Calculated band gap and effective electron mass of crystals that contain molybdenum

Listed here are 7 crystals that contain molybdenum with their band gap and effective electron mass, calculated with r2SCAN in VASP. Before these calculations, the structures were relaxed with rev-vdW-DF2. The mean atomic mass is not a calculated result. It follows from the formula.

```
crystal    structure  band gap (eV)  electron mass (mₑ)  mean atomic mass (u)
WMoO6         Pmn2_1            1.5               0.772                    47
MoS2        P6_3/mmc            1.0               0.610                    53
MoBr2O2           Cc            1.3               0.988                    58
Mo4Te6SeS         Pm            0.7               0.567                   105
Mo2Te3Se       P-6m2            0.4               0.666                   109
WMoTe3S         P3m1            0.3               0.785                   116
W2Mo2Te7S         Pm            0.8               0.589                   124
```

The mean atomic mass tends to fall as the band gap rises. The tendency does not hold for W2Mo2Te7S and Mo2Te3Se. Although the band gap of W2Mo2Te7S is larger (0.8 eV against 0.4 eV), its mean atomic mass is higher (124 u against 109 u). For the 4 crystals that contain tellurium, the mean band gap is 0.6 eV, against 1.3 eV for the rest. WMoO6 has the largest band gap, at 1.5 eV, and WMoTe3S the smallest, at 0.3 eV. The calculations say nothing about whether each of these crystals can be made. Some are known only on paper.